Below are calculated density and mean nearest-neighbour distance for 9 crystals that contain nitrogen. Method: SOGGA, program: VASP. No calculation is behind the mean atomic mass. It is read off the formula.

```
crystal,structure,density (g/cm³),mean atomic mass (u),mean nearest-neighbour distance (Å)
Zn2PN3,Cmc2_1,5.5,33.96,1.755
Sc6AsN5,P31m,3.7,34.56,2.122
GaN,wurtzite,6.2,41.87,1.940
Ca3Zr2HfN6,C2/m,6.1,47.10,2.283
Ca3ZrHf2N6,C2/m,7.1,54.37,2.278
Zr4CN2,I-4m2,7.0,57.85,2.243
Nb4CN2,I-4m2,8.3,58.81,2.146
TaZn2N3,Cmc2_1,7.9,58.96,1.955
Lu2BiN,P4/nmm,11.3,143.23,2.422
```

The highest density belongs to Lu2BiN (11.3 g/cm³), the lowest to Sc6AsN5 (3.7 g/cm³). Density and mean atomic mass tend to move together here. The crystals with a higher density mostly show a higher mean atomic mass. This does not hold for Zn2PN3 and Sc6AsN5, though: the density of Zn2PN3 is higher (5.5 g/cm³ compared with 3.7 g/cm³), yet its mean atomic mass is lower than that of Sc6AsN5 (33.96 u compared with 34.56 u). Density is mean atomic mass over volume per atom. For Sc6AsN5 the atoms are heavier than for Zn2PN3, but the volume per atom is larger too, 15.39 Å³ against 10.34 Å³, and by enough to make Sc6AsN5 the less dense of the two.